We report here the band gap, ionisation energy and electron affinity of 11 films with (11-20) faces. Each value comes from an HSE06 calculation run in VASP. Before these calculations, all structures were relaxed with PBE.

| crystal | crystal structure | film | band gap (eV) | ionisation energy (eV) | electron affinity (eV) |
|---|---|---|---|---|---|
| Cs2RbTlI4(11-20) | – | 11 Å, Tl at the surface | 4.34 | 6.0 | 1.61 |
| AlB2AsP2(11-20) | P3m1 | 3.5 Å | 2.23 | 6.0 | 3.82 |
| MgPbTeSe(11-20) | R3m | 8.5 Å | 2.20 | 5.5 | 3.33 |
| CaMg2Bi2(11-20) | P-3m1 | 4.8 Å | 1.71 | 4.8 | 3.11 |
| ZnGeN2(11-20) | R3m | 4.8 Å | 1.51 | 6.4 | 4.90 |
| CrAuS2(11-20) | R-3m | 7.1 Å | 1.35 | 6.0 | 4.68 |
| InSb(11-20) | wurtzite | 11.7 Å | 1.20 | 5.0 | 3.85 |
| K4BeAsP(11-20) | R3m | 14.2 Å | 0.95 | 3.0 | 2.02 |
| Ca2HN(11-20) | P-3m1 | 3.5 Å | 0.77 | 1.9 | 1.15 |
| CaGa2As2(11-20) | R-3m | 8.1 Å | 0.74 | 3.9 | 3.19 |
| Zn2Si2BiAsP2(11-20) | – | 8 Å, Bi at the surface | 0.20 | 4.2 | 4.02 |

The band gap ranges from 0.20 eV for Zn2Si2BiAsP2(11-20) to 4.34 eV for Cs2RbTlI4(11-20). The ionisation energy and the band gap tend to rise together: a higher ionisation energy usually comes with a larger band gap. Not every pair follows the rule. For ZnGeN2(11-20) the ionisation energy is 6.4 eV and for Cs2RbTlI4(11-20) it is 6.0 eV, yet the band gap of ZnGeN2(11-20) (1.51 eV) is smaller than that of Cs2RbTlI4(11-20) (4.34 eV).